This page collects formation energy, elastic constant C12 and shear modulus for 6 crystals of space group Pa-3. All values come from r2SCAN calculations in the unnamed plane-wave code.

\begin{tabular}{lrrr}
\hline
crystal & formation energy (eV/atom) & C12 (GPa) & shear modulus (GPa) \\
\hline
PtAs2 & -0.60 & 63 & 99 \\
IrO2 & -0.86 & 238 & 157 \\
RuO2 & -1.12 & 213 & 165 \\
PtSe2 & -0.21 & 97 & 39 \\
PdTe2 & -0.30 & 60 & 25 \\
PdSe2 & -0.29 & 88 & 15 \\
\hline
\end{tabular}

At the top of the range for elastic constant C12 stands IrO2 with 238 GPa. At the bottom stands PdTe2 with 60 GPa. In most cases, a higher shear modulus goes together with a higher elastic constant C12. One departure is seen for PtAs2, whose shear modulus of 99 GPa is higher than the 39 GPa of PtSe2, while its elastic constant C12 of 63 GPa is lower than the 97 GPa of PtSe2.